### Overview of the calculated defect formation energy, outward shift of the neighbours and maximum shift of a host atom of point defects in crystals that contain germanium

Listed below are the defect formation energy, outward shift of the neighbours and maximum shift of a host atom of 10 point defects in crystals that contain germanium, as calculated with PET-MAD-S 1.6 using UPET 0.3.1.

\begin{tabular}{lrrrrr}
\hline
crystal & crystal structure & defect & defect formation energy (eV) & mean outward shift of neighbours (Å) & max. shift of a host atom (Å) \\
\hline
Si4GeC3 & Pm & Si-on-Ge antisite, cell of 32 atoms & -0.34 & 0.0 & 0.03 \\
Si2Ge3Sn & P3m1 & Ge-on-Si antisite (site 2 of 2), cell of 24 atoms & -0.09 & 0.0 & 0.05 \\
Ge3Sn & P3m1 & Ge-on-Sn antisite (site 1 of 2), cell of 32 atoms & -0.41 & -0.1 & 0.17 \\
W2Si3Ge & Amm2 & Si vacancy (next to 5 Si and 5 W), cell of 35 atoms & 1.77 & 0.0 & 0.18 \\
Si5Ge7Sn2 & Imm2 & Sn-on-Si antisite (site 1 of 3), cell of 28 atoms & 0.19 & 0.2 & 0.21 \\
Ge7Sn & P3m1 & Ge vacancy (site 1 of 7), cell of 31 atoms & 2.60 & -0.3 & 0.40 \\
Si2GeSnC2 & P3m1 & Sn vacancy, cell of 23 atoms & 4.69 & 0.1 & 0.41 \\
Si9Ge & R3m & Si vacancy (site 3 of 9), cell of 29 atoms & 3.25 & -0.3 & 0.48 \\
Si4GeSn2C5 & P3m1 & Sn vacancy (site 2 of 2), cell of 35 atoms & 4.70 & 0.1 & 0.53 \\
Si9Ge5 & R3m & Ge vacancy (site 2 of 5), cell of 41 atoms & 3.25 & -0.6 & 2.29 \\
\hline
\end{tabular}

The highest defect formation energy in the table is found for the Sn vacancy in Si4GeSn2C5, at 4.70 eV, and the lowest for the Ge-on-Sn antisite in Ge3Sn, at -0.41 eV. In general, a higher defect formation energy is accompanied by a larger maximum shift of a host atom. This trend is not followed by the Sn vacancy in Si2GeSnC2 and the Ge vacancy in Si9Ge5. For the Sn vacancy in Si2GeSnC2, the defect formation energy is 4.69 eV and the maximum shift of a host atom is 0.41 Å, while for the Ge vacancy in Si9Ge5 they are 3.25 eV and 2.29 Å. Thus the defect formation energy of the Sn vacancy in Si2GeSnC2 is higher, but its maximum shift of a host atom is smaller. The defects are neutral, and their energies refer to atoms exchanged with the pure elements.